Density, minimum direct gap and mean nearest-neighbour distance of crystals that contain selenium: calculated values

For 17 crystals that contain selenium, I calculated the density, minimum direct gap and mean nearest-neighbour distance with r2SCAN in the unnamed plane-wave code. The results are in the table below.

```
crystal	structure	density (g/cm³)	minimum direct gap (eV)	mean nearest-neighbour distance (Å)
RbCuSe	half-Heusler	4.333	0.16	3.05
Nb2Se5	Pbam	4.550	0.33	2.42
BiSbSe4	Cmcm	5.116	0.52	2.53
GaCuTeSe	I2_12_12_1	5.751	0.54	2.48
ZnInAsSe	R3m	5.369	0.61	2.50
GaAgSe2	I-42d	5.600	0.84	2.48
Hg6TeSe3S2	P2	8.221	0.91	2.49
IrSnSe	P2_1/c	10.594	1.02	2.52
ZnCd3Se4	P-43m	5.482	1.18	2.54
CdCu2SiSeS3	Cm	4.627	1.24	2.25
Zn2GaAgSe4	I-42m	5.452	1.27	2.45
Bi2Se3	Pnma	7.316	1.28	2.77
Cd3SeS2	Imm2	5.019	1.31	2.56
W3SeO12	Pmm2	6.347	1.47	1.76
ScAlCu2SeS3	P1	3.823	1.87	2.31
Mg2Pb2TeSe3	P3m1	5.029	1.96	2.74
LiInSe2	Pna2_1	4.395	2.17	2.56
```

I see no clear relation between the minimum direct gap and the density in this table.